**Results for selenium vacancies in crystals that contain selenium: defect formation energy, maximum shift of a host atom and outward shift of the neighbours**

This entry gives the calculated defect formation energy, maximum shift of a host atom and outward shift of the neighbours for 13 selenium vacancies in crystals that contain selenium, obtained with SevenNet-l3i5 in SevenNet 0.13.0.

| crystal | crystal structure | defect | defect formation energy (eV) | max. shift of a host atom (Å) | mean outward shift of neighbours (Å) |
|---|---|---|---|---|---|
| GaSe | – | Se vacancy, sheet, cell of 35 atoms | 2.07 | 0.36 | 0.4 |
| Li2Se | Immm | Se vacancy, +0.5% biaxial strain in the (110) plane, cell of 23 atoms | 0.50 | 0.23 | 0.2 |
| Na2SeO | P4/mmm | Se vacancy, cell of 31 atoms | 0.08 | 0.20 | 0.2 |
| MgCd3Se4 | R-3m | Se vacancy (next to 6 Cd), cell of 31 atoms | 1.57 | 0.12 | 0.1 |
| Sb2Se3 | – | Se vacancy (3-fold site), sheet, cell of 34 atoms | 0.78 | 0.28 | 0.1 |
| Mg2Zn4Te3Se3 | P3m1 | Se vacancy (site 2 of 3), cell of 35 atoms | 2.96 | 1.11 | 0.1 |
| Zn4TeSeS2 | R3m | Se vacancy, cell of 31 atoms | 3.41 | 1.33 | -0.1 |
| ScSe | NiAs type | Se vacancy, cell of 35 atoms | 1.19 | 0.19 | -0.2 |
| Zn3CdSe2S2 | P3m1 | Se vacancy (next to 3 Cd and 1 Zn), cell of 31 atoms | 1.68 | 0.59 | -0.3 |
| Zn2SeS | P3m1 | Se vacancy, −3% biaxial strain in the (0001) plane, cell of 35 atoms | 2.72 | 0.65 | -0.3 |
| MgZnCd4Se6 | Cm | Se vacancy (site 5 of 6), cell of 35 atoms | 2.50 | 0.74 | -0.3 |
| MgZnSe2 | R3m | Se vacancy (next to 3 Mg and 1 Zn), cell of 27 atoms | 3.88 | 0.92 | -0.4 |
| SrSe2 | I4/mcm | Se vacancy, cell of 23 atoms | 0.71 | 1.02 | -1.0 |

Of all entries, the Se vacancy in Zn4TeSeS2 has the largest maximum shift of a host atom (1.33 Å) and the Se vacancy in MgCd3Se4 the smallest maximum shift of a host atom (0.12 Å). Crystals with a higher defect formation energy tend to have a larger maximum shift of a host atom as well, though not in every case.

One exception involves the Se vacancy in GaSe and the Se vacancy in SrSe2. The defect formation energy of the Se vacancy in GaSe (2.07 eV) exceeds that of the Se vacancy in SrSe2 (0.71 eV), while its maximum shift of a host atom (0.36 Å) is smaller than that of the Se vacancy in SrSe2 (1.02 Å). Among the crystals that contain zinc, 6 in number, the maximum shift of a host atom averages 0.89 Å. Among the rest it averages 0.34 Å.

The defects are neutral, and their energies refer to atoms exchanged with the pure elements.